The table lists the mean nearest-neighbour distance, surface energy and density of states near the Fermi level of 12 films that contain carbon, calculated with PBE in GPAW 26.7.0.

\begin{tabular}{lrrrrr}
\hline
crystal & crystal structure & film & mean nearest-neighbour distance (Å) & surface energy (J/m²) & DOS within 0.2 eV of the Fermi level (states/eV per atom) \\
\hline
Nb2TeC(100) & Imm2 & 9.6 Å & 2.315 & 0.753 & 0.54 \\
HfC(001) & rock salt & 11.6 Å & 2.286 & 1.728 & 0.15 \\
HfTaNbC3(110) & I4mm & 6.8 Å & 2.187 & 1.458 & 0.23 \\
TaNb2C3(001) & I4/mmm & 13.5 Å & 2.179 & 1.458 & 0.32 \\
ZrTa4C5(010) & Immm & 4.5 Å & 2.169 & 1.740 & 0.45 \\
TaNbC2(100) & C2/m & 6.3 Å & 2.134 & 3.174 & 0.40 \\
NbC(110) & zinc blende & 8.6 Å & 2.041 & 1.948 & 0.40 \\
NbVC(11-20) & P3m1 & 4.5 Å & 2.024 & 3.006 & 0.93 \\
Si3C(100) & Fmm2 & 5.1 Å & 1.888 & 1.370 & 0.42 \\
Si2C(010) & C222\_1 & 3.7 Å & 1.844 & 0.939 & 0.42 \\
GeSnC2(11-20) & R3m & 3.4 Å & 1.757 & 0.684 & 0.40 \\
SiC(010) & Cm & 7.0 Å & 1.708 & 1.271 & 0.18 \\
\hline
\end{tabular}

Across these crystals, the mean nearest-neighbour distance varies without a clear dependence on the surface energy. Nb2TeC(100) and SiC(010) mark the two ends of the range in mean nearest-neighbour distance, with 2.315 Å and 1.708 Å.